# Aluminium-doped crystals that contain tellurium, calculated change in volume per atom, distance to the site's neighbours and substitution energy

Calculated values of change in volume per atom, distance to the site's neighbours and substitution energy for 17 aluminium-doped crystals that contain tellurium follow. Method: r2SCAN. Program: unnamed code.

| crystal | crystal structure | defect | change in volume (%) | mean distance to neighbours (Å) | substitution energy (eV) |
|---|---|---|---|---|---|
| MgPbTeSe | R3m | Al-doped, cell of 28 atoms | -1.7 | 2.97 | 1.17 |
| HgTe | P3_221 | Al-doped, cell of 24 atoms | -1.3 | 2.62 | -0.08 |
| InCuTe2 | I-42d | Al-doped, cell of 32 atoms | -1.2 | 2.67 | -0.18 |
| InTe | rock salt | Al-doped, cell of 32 atoms | -0.8 | 2.94 | 0.37 |
| ZnHg2Te3 | C2 | Al-doped, cell of 24 atoms | -0.6 | 2.66 | 0.16 |
| GeSn2Te4 | P-1 | Al-doped, cell of 35 atoms | -0.6 | 2.89 | -0.42 |
| Sc2GeTe4 | I-4m2 | Al-doped, cell of 35 atoms | -0.4 | 2.89 | -0.24 |
| Cd2Hg2Te3Se | R3m | Al-doped, cell of 32 atoms | -0.4 | 2.67 | -0.42 |
| Cd3Hg3Te4Se2 | Cm | Al-doped, cell of 24 atoms | -0.2 | 2.66 | -0.21 |
| Cd4Te3S | Pmm2 | Al-doped, cell of 32 atoms | -0.2 | 2.65 | 0.82 |
| Cd4Te3Se | Pm | Al-doped, cell of 32 atoms | -0.1 | 2.58 | 0.92 |
| GaCd2AgTe4 | I-42m | Al-doped, cell of 32 atoms | 0.0 | 2.64 | -0.44 |
| Ga2Te5 | I4/m | Al-doped, cell of 56 atoms | 0.1 | 2.65 | -0.35 |
| GaIn3Te4 | I-42m | Al-doped, cell of 32 atoms | 0.2 | 2.65 | -0.43 |
| Zn3Hg3Te2Se3S | P31m | Al-doped, cell of 36 atoms | 1.3 | 2.51 | 0.47 |
| Re3MoTe4S4 | R3m | Al-doped, cell of 48 atoms | 1.4 | 2.39 | 1.22 |
| HgZnTe2 | R3m | Al-doped, cell of 28 atoms | 1.6 | 2.69 | 0.95 |

No clear link between distance to the site's neighbours and substitution energy appears here. All defects are neutral. Their energies are for atoms exchanged with the pure elements.